Crystals that contain nickel: degree of spin polarisation near the Fermi level, density of states near the Fermi level and net spin moment per atom

VASP was used with optB88-vdW to calculate degree of spin polarisation near the Fermi level, density of states near the Fermi level and net spin moment per atom. The calculations cover 6 crystals that contain nickel. The table below gives the results. PBEsol was used for an earlier relaxation of the crystal structures.

```
crystal      structure  degree of spin polarisation (%)  DOS within 0.2 eV of the Fermi level (states/eV per atom)  net moment per atom (μB)
Fe3Co2Ni        P4/mmm                               76                                                       1.08                       2.0
MnFe2Ni2Pt3       Pmmm                               26                                                       0.91                       1.4
MnFe2Ni5Pt2       P4mm                               34                                                       1.33                       1.2
NiPd              R-3m                               76                                                       1.56                       0.5
LaNi4Cu          P-6m2                               30                                                       0.93                       0.1
FeNi3B4             Pm                                7                                                       0.42                       0.1
```

In this table, a higher degree of spin polarisation near the Fermi level tends to go with a higher density of states near the Fermi level. The tendency has exceptions. The tendency does not hold for every pair. For Fe3Co2Ni, the degree of spin polarisation near the Fermi level is higher than for MnFe2Ni5Pt2 (76 % and 34 %), but the density of states near the Fermi level is lower (1.08 states/eV per atom and 1.33 states/eV per atom).